Films with (001) faces, calculated electron affinity, ionisation energy and band gap

The table lists the electron affinity, ionisation energy and band gap of 9 films with (001) faces, calculated with WC in SIESTA 5.4.2. All structures were first relaxed with PBE.

```
crystal          crystal structure    film  electron affinity (eV)  ionisation energy (eV)  band gap (eV)
YN(001)                  rock salt   7.4 Å                   2.666                     2.9          0.250
Mg2ZnO3(001)                  Immm   9.1 Å                   2.749                     4.2          1.460
K2Au2GeSe4(001)               Fddd  11.8 Å                   3.244                     4.7          1.498
In2WO6(001)               P4_2/mnm  19.3 Å                   3.482                     4.6          1.150
SrCuO2(001)                   Cmcm   4.0 Å                   3.657                     4.0          0.353
Na4SnS4(001)               P-42_1c  14.0 Å                   3.698                     5.7          2.020
TiO2(001)                   P2_1/c   5.0 Å                   4.569                     7.4          2.782
CrO2(001)                 P4_2/mnm   4.4 Å                   5.836                     6.4          0.591
ZnSnO3(001)                   C2/m  22.9 Å                   6.082                     7.6          1.491
```

The ionisation energy is highest for ZnSnO3(001) (7.6 eV) and lowest for YN(001) (2.9 eV). Ionisation energy and electron affinity mostly rise together: a higher ionisation energy usually means a larger electron affinity. K2Au2GeSe4(001) and SrCuO2(001) go against this. K2Au2GeSe4(001) has the higher ionisation energy (4.7 eV against 4.0 eV), yet its electron affinity is smaller: 3.244 eV against 3.657 eV.